The effective electron mass, static permittivity, formation energy and Poisson's ratio tabulated here were calculated for 6 crystals of space group Cm. The calculations used PBE+D3(BJ) and were run in VASP 6.6.1.

```
crystal   electron mass (mₑ)  static relative permittivity  formation energy (eV/atom)  Poisson's ratio
WMo3S8                 0.648                            13                       −0.99             0.20
BeSnS2                 0.476                            16                       −0.59             0.24
Be2BrCl3               0.472                             4                       −1.40             0.25
Be2Br3Cl               0.382                             4                       −1.25             0.24
Mg4I3Br5               0.281                             7                       −1.59             0.27
ZnSnS2                 0.261                            20                       −0.55             0.25
```

Crystals with a higher static permittivity tend, on the whole, to have a higher formation energy as well. One departure from the trend involves Mg4I3Br5 and Be2Br3Cl. The static permittivity is 7 for Mg4I3Br5 and 4 for Be2Br3Cl, whereas the formation energy is −1.59 eV/atom and −1.25 eV/atom respectively, so the formation energy of Mg4I3Br5 is lower despite its higher static permittivity. If the table is divided according to whether the crystals contain sulfur, the 3 that do have a mean static permittivity of 16 and the rest 5.